**Crystals of the Cu3Au type that contain gold: calculated lattice parameter a and formation energy**

The table lists the lattice parameter a and formation energy of 6 crystals of the Cu3Au type that contain gold, calculated with PW91 in SIESTA 5.4.2.

| crystal | a (Å) | formation energy (eV/atom) |
|---|---|---|
| AgAu3 | 4.176 | −0.0470 |
| Ag3Au | 4.167 | −0.0460 |
| Ti3Au | 4.074 | −0.2420 |
| AuPt3 | 4.024 | 0.0731 |
| AuPd3 | 3.998 | −0.0359 |
| Cu3Au | 3.780 | −0.0267 |

The lattice parameter a of AgAu3, 4.176 Å, is the largest lattice parameter a in the set. At the other end lies Cu3Au, with 3.780 Å. Across the table, lattice parameter a and formation energy tend to run in opposite directions: crystals with a larger lattice parameter a mostly have a lower formation energy. AgAu3 and Ti3Au run counter to this trend. The lattice parameter a is 4.176 Å for AgAu3 and 4.074 Å for Ti3Au, whereas the formation energy is −0.0470 eV/atom and −0.2420 eV/atom, so that the formation energy of AgAu3 is higher despite its larger lattice parameter a.